The table lists Young's modulus and Poisson's ratio for 16 crystals of space group Aem2, calculated with PET-OMat-S in UPET 0.3.1.

| crystal | Young's modulus (GPa) | Poisson's ratio |
|---|---|---|
| CdAg2SnTe2Se2 | 29.7 | 0.37 |
| CdAg2SiTe4 | 31.7 | 0.35 |
| CdAg2SnSe4 | 32.2 | 0.37 |
| ZrZnCu2Se4 | 33.8 | 0.39 |
| GaInAg2Te4 | 34.1 | 0.34 |
| Ag2HgGeTe3Se | 34.9 | 0.35 |
| MgZnCd2Te4 | 38.4 | 0.32 |
| In2CuAgSe4 | 42.8 | 0.35 |
| ZnIn2S4 | 47.1 | 0.26 |
| Cd2GeSnAs4 | 56.6 | 0.29 |
| MgGePb2N4 | 66.7 | 0.38 |
| Zn2GeSnAs4 | 74.7 | 0.26 |
| ScAl2InN4 | 191.6 | 0.29 |
| Hf3TaSiGe | 240.5 | 0.23 |
| CoNiB | 280.6 | 0.32 |
| VMoSi2Ge2 | 298.0 | 0.19 |

The table shows a tendency toward a lower Young's modulus in crystals with a higher Poisson's ratio. MgGePb2N4 and GaInAg2Te4 depart from this. The Poisson's ratio of MgGePb2N4 is higher (0.38 against 0.34), but its Young's modulus is higher (66.7 GPa against 34.1 GPa).